Mean nearest-neighbour distance and elastic constant C12 of crystals of four elements

For 8 crystals of four elements I calculated mean nearest-neighbour distance and elastic constant C12 with PBE. The runs were done in CP2K, and the results are in the table. Calculations of this kind don't show whether all of these crystals can be made. Some of them exist only on paper.

```
crystal    structure  mean nearest-neighbour distance (Å)  C12 (GPa)
Sr6BiPN2       Fm-3m                                 2.81       17.6
ZrHfPb2O6     P4/mmm                                 2.25      123.2
Sr6BiAsN2      Fm-3m                                 2.82       17.8
AlB2AsP2        P3m1                                 2.08       42.4
LiY3Te2S3      P-62m                                 2.57       38.0
HfNbPb2O6     P4/mmm                                 2.22       98.6
K2NbSbO6       Fm-3m                                 2.18       55.8
Sr6BiSbN2      Fm-3m                                 2.84       18.9
```

- Elastic constant C12 ranges from 17.6 GPa for Sr6BiPN2 to 123.2 GPa for ZrHfPb2O6.
- Crystals with a larger mean nearest-neighbour distance tend to have a lower elastic constant C12, though not without exceptions.
- Compare ZrHfPb2O6 with AlB2AsP2: mean nearest-neighbour distance 2.25 Å against 2.08 Å, so ZrHfPb2O6 has the larger mean nearest-neighbour distance. Its elastic constant C12, 123.2 GPa, is still higher than the 42.4 GPa of AlB2AsP2.
- Sr6BiSbN2 and Sr6BiPN2 are another exception: Sr6BiSbN2 has the larger mean nearest-neighbour distance (2.84 Å against 2.81 Å), yet its elastic constant C12 is higher (18.9 GPa against 17.6 GPa).
- The 3 crystals that contain oxygen have a mean elastic constant C12 of 92.5 GPa, the rest a mean of 26.9 GPa.